None of the values in this table are measured. The mean nearest-neighbour distance and formation energy of these 15 crystals that contain antimony come from PBE calculations carried out in SIESTA.

```
crystal,structure,mean nearest-neighbour distance (Å),formation energy (eV/atom)
Y2Sc3InSb6,Cm,2.9982,-0.7937
BaAu4Sb2,R-3m,2.9167,-0.3438
K3SbSe4,R3c,2.8350,-0.9350
InNi2Sb,Heusler,2.7759,0.1385
GaSb,wurtzite,2.7007,-0.1592
In2SbP,R3m,2.6744,-0.1310
Ir2Sb,antifluorite,2.6336,0.3615
BaNi2SbAs,I4mm,2.6260,-0.4976
AlGa2SbAs2,P3m1,2.5292,-0.3159
AlGa3SbAs2P,Pm,2.4843,-0.3222
Mg4Sb2O,I4/mmm,2.4193,-0.9932
AlB5Sb6,Cm,2.3288,0.3609
In8Sb3N5,Pm,2.3235,0.1844
Al6SbN5,Cm,1.9494,-1.0129
SbPO5,C2/c,1.6882,-1.4783
```

Of all the crystals listed, Y2Sc3InSb6 has the largest mean nearest-neighbour distance (2.9982 Å) and SbPO5 the smallest (1.6882 Å). In this table there is no clear relation between mean nearest-neighbour distance and formation energy.